## Table of volume per atom, lattice parameter c, formation energy and density for crystals of space group P-31m that contain iodine

We look at 6 crystals of space group P-31m that contain iodine. The table gives their volume per atom, lattice parameter c, formation energy and density. The values were calculated in VASP 6.6.1 with PBE+D3(BJ).

```
crystal  volume per atom (Å³)  c (Å)  formation energy (eV/atom)  density (g/cm³)
BiI3                   42.288   6.93                      -0.783              5.8
YI3                    41.224   6.91                      -1.756              4.7
SbI3                   40.517   6.89                      -0.665              5.1
AsI3                   36.623   6.79                      -0.518              5.2
ScI3                   36.952   6.77                      -1.588              4.8
TiVI6                  34.000   6.47                      -0.961              5.3
```

Of all the crystals, BiI3 has the largest lattice parameter c. It is 6.93 Å. At the other end stands TiVI6, with 6.47 Å. Crystals with a larger lattice parameter c mostly have a larger volume per atom as well. AsI3 has a larger lattice parameter c than ScI3 (6.79 Å against 6.77 Å). Yet its volume per atom is smaller: 36.623 Å³ against 36.952 Å³. The series AsI3 6.79 Å, SbI3 6.89 Å, BiI3 6.93 Å changes one element down a group. The lattice parameter c increases at each step.